Calculated values for films that contain iron, surface energy and mean nearest-neighbour distance

The following table gives calculated surface energy and mean nearest-neighbour distance for 12 films that contain iron. The calculations used MEAM and were carried out in LAMMPS 22 Jul 2025.

```
crystal       crystal structure    film  surface energy (J/m²)  mean nearest-neighbour distance (Å)
FeCo(010)                  Cmmm  15.9 Å                   2.20                               2.4330
Fe2CoNi(100)              I-4m2   3.5 Å                   2.19                               2.4036
FePt(101)                P4/mmm  17.5 Å                   2.32                               2.6249
FeCo3(110)               P4/mmm   5.3 Å                   2.28                               2.4233
MnFe6(100)                 C2/m   8.9 Å                   2.45                               2.4576
FePd3(111)           Cu3Au type   8.8 Å                   1.78                               2.6942
Fe3Pd(111)           Cu3Au type   6.4 Å                   1.98                               2.5835
FePd(11-20)                R-3m   4.1 Å                   2.00                               2.5311
Fe3Ni(110)                Fm-3m   6.0 Å                   2.21                               2.4407
MnFe2Co(110)               P4mm   6.0 Å                   2.05                               2.4114
Fe2Co3(001)              I4/mmm  21.3 Å                   2.74                               2.4467
Fe5Ni(11-20)               R-3m   5.8 Å                   1.55                               2.3247
```

The surface energy and the mean nearest-neighbour distance of these crystals do not follow each other in any clear way. The highest surface energy in the table belongs to Fe2Co3(001), and the lowest surface energy belongs to Fe5Ni(11-20). Averaged over the 3 crystals that contain palladium, the surface energy is 1.92 J/m², compared with 2.22 J/m² for the remaining crystals.